# Crystals that contain nitrogen: band gaps

This table lists the band gaps of 11 crystals that contain nitrogen, which I calculated with SCAN in VASP 6.6.1. I took the crystal structures as relaxed with PBEsol and did not relax them again. Unlike the other columns, the mean atomic mass needs no calculation beyond the formula.

\begin{tabular}{lrr}
\hline
crystal & band gap (eV) & mean atomic mass (u) \\
\hline
Ga2In2As3N (Pm) & 0.0 & 76.0 \\
TiTaN2O (Fmmm) & 0.0 & 54.6 \\
TaNbVC2N (Pm) & 0.0 & 60.5 \\
HfMo4CN4 (Imm2) & 0.0 & 63.0 \\
GaSb4N5 (R3m) & 0.4 & 62.7 \\
Ga3P2N (Imm2) & 0.6 & 47.5 \\
Ga3InN4 (P3m1) & 1.0 & 47.5 \\
YAl3Ga2N6 (P3m1) & 1.0 & 32.8 \\
Sc2GaAsN4 (Pm) & 1.5 & 36.3 \\
YAl2InN4 (C2/m) & 2.4 & 39.2 \\
Al3PN2 (Cmc2\_1) & 2.9 & 23.3 \\
\hline
\end{tabular}

On the whole, a larger band gap goes with a lower mean atomic mass in this table. Against this tendency, the mean atomic mass of GaSb4N5 (62.7 u) is higher than that of TiTaN2O (54.6 u), although GaSb4N5 has a larger band gap (0.4 eV against 0.0 eV). Averaged over the 3 crystals that contain aluminium, the band gap is 2.1 eV. For the rest it is 0.4 eV.